Below are calculated values of surface energy, mean nearest-neighbour distance and electron affinity for 10 films that contain antimony. The calculations used PBEsol in VASP.

```
crystal            crystal structure    film  surface energy (J/m²)  mean nearest-neighbour distance (Å)  electron affinity (eV)
In2SbAs(11-20)                   R3m   6.7 Å                  0.488                               2.6824                     4.5
GaIn2SbAs2(010)                 Imm2   6.4 Å                  0.589                               2.5641                     4.4
NbCo2SbS2(100)                Pmn2_1   5.4 Å                  0.847                               2.2085                     4.4
In5BiSb4(100)                   Imm2   9.3 Å                  0.411                               2.8239                     3.9
Ga2InSb2P(010)                  Imm2   8.6 Å                  0.585                               2.5549                     4.3
In3SbP2(100)                    Imm2   8.6 Å                  0.542                               2.5746                     3.9
Al3Ga2Sb5(11-20)                 R3m   8.7 Å                  0.593                               2.6523                     4.2
Al4SbAs3(010)                     Cm   6.2 Å                  0.771                               2.4750                     5.1
Ba2AgSb(110)                 Heusler  11.6 Å                  0.489                               3.4493                     2.7
AlGa2Sb2As(11-20)               P3m1   6.4 Å                  0.606                               2.5535                     4.8
```

The mean nearest-neighbour distance ranges from 2.2085 Å for NbCo2SbS2(100) to 3.4493 Å for Ba2AgSb(110). A higher surface energy usually goes with a smaller mean nearest-neighbour distance here. This is a tendency, not a strict rule. Compare Al3Ga2Sb5(11-20) with Ga2InSb2P(010). The surface energy of Al3Ga2Sb5(11-20) is higher, at 0.593 J/m² versus 0.585 J/m². Its mean nearest-neighbour distance, at 2.6523 Å versus 2.5549 Å, is larger all the same. In2SbAs(11-20) and Ba2AgSb(110) match closely in surface energy (0.488 J/m², 0.489 J/m²). Their mean nearest-neighbour distance values of 2.6824 Å and 3.4493 Å do not.